# Maximum gap near the Fermi level and substitution energy for phosphorus-doped crystals

Below you will find 9 phosphorus-doped crystals. Their maximum gap near the Fermi level and substitution energy were computed with r2SCAN in GPAW 26.7.0.

| crystal | crystal structure | defect | max. gap near the Fermi level (eV) | substitution energy (eV) |
|---|---|---|---|---|
| Ge2SnTe2Se | Cm | P-doped, cell of 24 atoms | 0.236 | 0.7 |
| Cr2S3 | R-3 | P-doped, cell of 30 atoms | 0.345 | 2.0 |
| MgCdS2 | P3m1 | P-doped, cell of 36 atoms | 1.551 | 3.4 |
| SrCaO2 | R-3m | P-doped, cell of 28 atoms | 1.855 | 6.7 |
| KNaSe | half-Heusler | P-doped, cell of 24 atoms | 1.584 | 3.5 |
| CdCu2GeSe4 | I-42m | P-doped, cell of 32 atoms | 0.208 | 0.9 |
| GeN2 | Pa-3 | P-doped, cell of 24 atoms | 1.987 | 2.5 |
| Cd3HgSe2S2 | Pmm2 | P-doped, cell of 32 atoms | 0.726 | 2.0 |
| Zn4TeSe3 | P-43m | P-doped, cell of 32 atoms | 1.734 | 1.2 |

On the whole, a larger maximum gap near the Fermi level goes with a higher substitution energy in this table. Expect some exceptions. Not every pair follows this. For P-doped GeN2 the maximum gap near the Fermi level is 1.987 eV and the substitution energy is 2.5 eV. For P-doped KNaSe they are 1.584 eV and 3.5 eV. So the larger maximum gap near the Fermi level here comes with the lower substitution energy. Another exception is P-doped Zn4TeSe3: it has a larger maximum gap near the Fermi level than P-doped MgCdS2 (1.734 eV versus 1.551 eV), but its substitution energy is lower (1.2 eV versus 3.4 eV). Crystals that contain selenium (5 of them) have a mean substitution energy of 1.7 eV, whereas the other crystals average 3.6 eV. P-doped SrCaO2 comes out on top in substitution energy, at 6.7 eV, while P-doped Ge2SnTe2Se sits at the bottom with 0.7 eV. For the defect energies, atoms are exchanged with the pure elements, and the defects are neutral.